Crystals that contain tungsten: density of states near the Fermi level and maximum zone-centre phonon frequency without LO shift

Listed here are 7 crystals that contain tungsten together with their density of states near the Fermi level and maximum zone-centre phonon frequency without LO shift. The values were computed with PBE in CP2K.

| crystal | structure | DOS within 0.2 eV of the Fermi level (states/eV per atom) | max. phonon at Γ, no LO shift (cm⁻¹) |
|---|---|---|---|
| TaWC2 | P4/mmm | 0.4 | 603.9 |
| WSi2 | I4/mmm | 0.1 | 439.9 |
| WMo2 | P-3m1 | 0.6 | 234.6 |
| TaRh6W | P4/mmm | 0.6 | 230.1 |
| WAs2 | I4/mmm | 0.8 | 182.2 |
| AgW | CsCl type | 1.3 | 155.4 |
| AuW | CsCl type | 1.3 | 91.6 |

As a tendency, the crystals whose maximum zone-centre phonon frequency without LO shift is higher show a lower density of states near the Fermi level. TaWC2 and WSi2 do not follow the tendency. The maximum zone-centre phonon frequency without LO shift is 603.9 cm⁻¹ for TaWC2 and 439.9 cm⁻¹ for WSi2, so higher for TaWC2, while the density of states near the Fermi level of TaWC2 (0.4 states/eV per atom) is higher than that of WSi2 (0.1 states/eV per atom).